### Maximum shift of a host atom and outward shift of the neighbours of tungsten vacancies

This table lists the maximum shift of a host atom and outward shift of the neighbours of 7 tungsten vacancies. All values were calculated with PET-OMat-S+D3(BJ) in UPET.

```
crystal	crystal structure	defect	max. shift of a host atom (Å)	mean outward shift of neighbours (Å)
WMoO4	P-6m2	W vacancy, cell of 23 atoms	0.104	0.04
W2SeS3	R3m	W vacancy (next to 6 S), cell of 23 atoms	0.062	-0.02
WMoTeSe3	P3m1	W vacancy, cell of 23 atoms	0.072	-0.03
W4SeS7	Cm	W vacancy (site 4 of 4), cell of 23 atoms	0.233	-0.03
WMoS4	P-6m2	W vacancy, cell of 23 atoms	0.056	-0.03
WSeS	P-6m2	W vacancy (next to 3 S and 3 Se), cell of 35 atoms	0.146	-0.04
W4TeSe7	P3m1	W vacancy (site 2 of 4), cell of 35 atoms	0.063	-0.05
```

The outward shift of the neighbours and the maximum shift of a host atom do not follow each other in any clear way here. The largest outward shift of the neighbours here is that of the W vacancy in WMoO4, 0.04 Å, and the smallest is that of the W vacancy in W4TeSe7, -0.05 Å. On average, the outward shift of the neighbours is -0.01 Å for the 3 crystals that contain molybdenum, and -0.04 Å for the rest.